Table of crystals of space group C2 with their density, formation energy and volume per atom

Below you'll find density, formation energy and volume per atom for 16 crystals of space group C2. These are calculated values (SevenNet-0+D3(BJ), run in SevenNet 0.13.0). The mean atomic mass is taken from the formula, not from any of the calculations.

```
crystal     density (g/cm³)  formation energy (eV/atom)  mean atomic mass (u)  volume per atom (Å³)
Si3CO8                2.670                       -2.35                    19                 11.62
TiSi3O8               2.129                       -2.86                    22                 16.90
TiSi2O6               2.509                       -2.90                    22                 14.71
Si3GeO8               2.817                       -2.56                    24                 13.99
SiGeO4                3.006                       -2.25                    27                 15.16
Ge3CO8                4.010                       -1.50                    30                 12.35
Ga3AsP2O12            3.741                       -1.97                    30                 13.27
SnSiO4                3.328                       -2.09                    35                 17.53
MgZn5O6               5.105                       -1.68                    37                 12.12
BaTi2O5               5.054                       -3.20                    39                 12.86
Sn3CO8                5.420                       -1.46                    41                 12.67
MgZn2Cd3O6            5.713                       -1.45                    49                 14.25
MgCd5O6               5.975                       -1.31                    57                 15.80
In4Cu3AgS8            4.862                       -0.50                    63                 21.65
Rb2GePbO4             5.070                       -1.57                    64                 21.07
Cs2GePbO4             5.280                       -1.57                    76                 23.97
```

In4Cu3AgS8 has the highest formation energy in the table (-0.50 eV/atom), and BaTi2O5 has the lowest formation energy (-3.20 eV/atom). Going up in density, the formation energy mostly goes up as well: a higher density tends to come with a higher formation energy. BaTi2O5 and SiGeO4 go against it. The density of BaTi2O5 is higher than that of SiGeO4 (5.054 g/cm³ and 3.006 g/cm³), but the formation energy of BaTi2O5 is lower: -3.20 eV/atom compared with -2.25 eV/atom. The series Si3CO8 -2.35 eV/atom, Ge3CO8 -1.50 eV/atom, Sn3CO8 -1.46 eV/atom swaps one element for the next one down its group, and each swap raises the formation energy. For the 3 crystals that contain titanium, the mean formation energy is -2.99 eV/atom. For all the others it is -1.71 eV/atom.